Here we compare 11 crystals that contain silicon. For each one the table gives the minimum optical phonon frequency and formation energy. The values come from PBEsol calculations in VASP 6.6.1.

| crystal | min. optical phonon at Γ (cm⁻¹) | formation energy (eV/atom) |
|---|---|---|
| TiNbSi2 (Cmmm) | 64.8 | -0.50 |
| HfWSi (Pnma) | 98.2 | -0.67 |
| Si5Ge (I-4m2) | 108.3 | 0.01 |
| CaMgSi (P4/nmm) | 139.1 | -0.43 |
| SiGe5N8 (I-4) | 153.6 | -0.33 |
| WSi2 (P6_422) | 154.5 | -0.38 |
| ZrSiC2 (Pmm2) | 161.1 | 0.36 |
| Mn2ReSi (Heusler) | 169.3 | -0.23 |
| Si2N2O (Cmc2_1) | 175.4 | -1.77 |
| FeNiSi4 (P4/mmm) | 179.2 | -0.48 |
| VWSi4 (C2/m) | 200.3 | -0.50 |

In this table the minimum optical phonon frequency and the formation energy show no clear relation. ZrSiC2 has the highest formation energy in the table, at 0.36 eV/atom. Si2N2O has the lowest, at -1.77 eV/atom.